**A survey of crystals that contain oxygen: computed maximum atomic spin moment, formation energy and volume per atom**

Calculations with VASP at the PBE+U level supply the maximum atomic spin moment, formation energy and volume per atom of the 7 crystals that contain oxygen assembled in the table.

```
crystal      structure  max. spin moment of an atom (μB)  formation energy (eV/atom)  volume per atom (Å³)
NaLi3Cr2O6        P2/c                              2.12                      -2.170                   9.4
Ti2ZnFeO6           P1                              3.73                      -2.763                  10.8
MnCrIn2O6       P2_1/c                              3.88                      -2.042                  11.4
Cd3CoC4O12         R-3                              2.76                      -1.740                  11.4
Ca2VSbO6          C2/m                              1.86                      -2.723                  12.2
Na3V4HgO8         C2/m                              1.87                      -2.095                  12.3
Tl2Ni2Si2O7       Ama2                              1.81                      -2.043                  14.7
```

On the whole, the volume per atom and the maximum atomic spin moment move in opposite directions: where the volume per atom is larger, the maximum atomic spin moment is usually smaller. One pair that goes against it is MnCrIn2O6 and NaLi3Cr2O6. Although MnCrIn2O6 has the larger volume per atom, 11.4 Å³ compared with 9.4 Å³, its maximum atomic spin moment of 3.88 μB is larger than the 2.12 μB of NaLi3Cr2O6. Of the crystals in the table, MnCrIn2O6 has the largest maximum atomic spin moment, at 3.88 μB, while Tl2Ni2Si2O7 has the smallest, at 1.81 μB.